## Density and volume per atom for a set of crystals of three elements

The table lists the density and volume per atom of 10 crystals of three elements, calculated with PET-OMat-S+D3(BJ) in UPET.

| crystal | density (g/cm³) | volume per atom (Å³) |
|---|---|---|
| KCuH3 (I4/mcm) | 3.2 | 11.068 |
| Zn2Ga2S5 (P-3m1) | 4.5 | 17.508 |
| MgZn3O4 (Pc) | 4.9 | 12.072 |
| B2SbP (P-4m2) | 5.0 | 14.358 |
| MgZn5O6 (P3m1) | 5.1 | 12.095 |
| Ga2Te2Se (Cc) | 5.4 | 28.911 |
| GaCuSe2 (I-42d) | 5.6 | 21.712 |
| Cd4TeSe3 (P-43m) | 5.6 | 30.154 |
| CdHg2Te3 (Imm2) | 7.1 | 35.045 |
| AgAuS (Cmcm) | 9.5 | 19.692 |

Density and volume per atom tend to rise together, with a higher density mostly paired with a larger volume per atom. Exceptions exist. For AgAuS, the density is 9.5 g/cm³ and the volume per atom 19.692 Å³, for Cd4TeSe3 they are 5.6 g/cm³ and 30.154 Å³, so the density of AgAuS is higher while its volume per atom is smaller. Density depends only on mean atomic mass and volume per atom: mass in u over volume in Å³, times 1.6605, gives g/cm³. At 35.045 Å³, the volume per atom of CdHg2Te3 is the largest in the table. At 11.068 Å³, that of KCuH3 is the smallest. The 3 crystals that contain tellurium have a mean volume per atom of 31.370 Å³, the others one of 15.501 Å³.